## Distance to the site's neighbours and substitution energy for a set of point defects in crystals that contain tungsten

All the values in the table below come from calculations, not measurements: PET-OMat-S in UPET was used to work out the distance to the site's neighbours and substitution energy of 8 point defects in crystals that contain tungsten.

| crystal | crystal structure | defect | mean distance to neighbours (Å) | substitution energy (eV) |
|---|---|---|---|---|
| Nb2W | P-3m1 | Mn-doped, +1% biaxial strain in the (0001) plane, cell of 27 atoms | 2.79 | 0.29 |
| CoWP | Pnma | Re-doped, cell of 24 atoms | 2.76 | 0.29 |
| Al5CuW2 | Cmmm | Ni-doped, +1.6% biaxial strain in the (110) plane, cell of 32 atoms | 2.72 | -0.02 |
| TaW2Si6 | C2/m | Sc-doped, cell of 45 atoms | 2.71 | 0.75 |
| Mg2WB6 | P6/mmm | Zn-doped, cell of 36 atoms | 2.52 | 1.36 |
| WMoSe4 | – | P-doped, sheet, cell of 36 atoms | 2.45 | 0.84 |
| TiWC | P3m1 | Hf-doped, cell of 27 atoms | 2.19 | 0.32 |
| NbAlWC | P-6m2 | B-doped, cell of 32 atoms | 2.19 | -0.20 |

In this table, the substitution energy and the distance to the site's neighbours show no clear relation to each other. The highest substitution energy in this table is that of Zn-doped Mg2WB6, 1.36 eV, while the lowest is that of B-doped NbAlWC, -0.20 eV. The defects are neutral, and their energies are for atoms exchanged with the pure elements.